We report the density of states near the Fermi level and maximum atomic spin moment of 7 point defects in crystals that contain cobalt, calculated at the LDA (VWN) level with FLEUR. All structures had been optimised with PBEsol before the present calculations.

```
crystal	crystal structure	defect	DOS within 0.4 eV of the Fermi level (states/eV per atom)	max. spin moment of an atom (μB)
MnCoSn2	Heusler	25% Pb	1.07	2.911
Co2Pt3Ir	P-3m1	16.7% Pd	1.26	1.866
CoNiPt2	Cmmm	25% Fe	1.31	2.930
Co3NiSi4	P4/mmm	16.7% Fe	0.70	0.819
Co5Ru2Si2Ge2	P3m1	20% Al	0.89	0.963
Fe3Co	R-3m	20% Ni	1.00	2.357
Co3Rh3Ru2	P3m1	16.7% Zn	1.23	1.720
```

The maximum atomic spin moment is largest for CoNiPt2 with 25% Fe, at 2.930 μB, and smallest for Co3NiSi4 with 16.7% Fe, at 0.819 μB. In broad terms, the maximum atomic spin moment tends to be larger where the density of states near the Fermi level is higher. One exception is Co2Pt3Ir with 16.7% Pd relative to MnCoSn2 with 25% Pb. The density of states near the Fermi level is 1.26 states/eV per atom for Co2Pt3Ir with 16.7% Pd and 1.07 states/eV per atom for MnCoSn2 with 25% Pb, but the maximum atomic spin moment of Co2Pt3Ir with 16.7% Pd, 1.866 μB, is smaller than the 2.911 μB of MnCoSn2 with 25% Pb.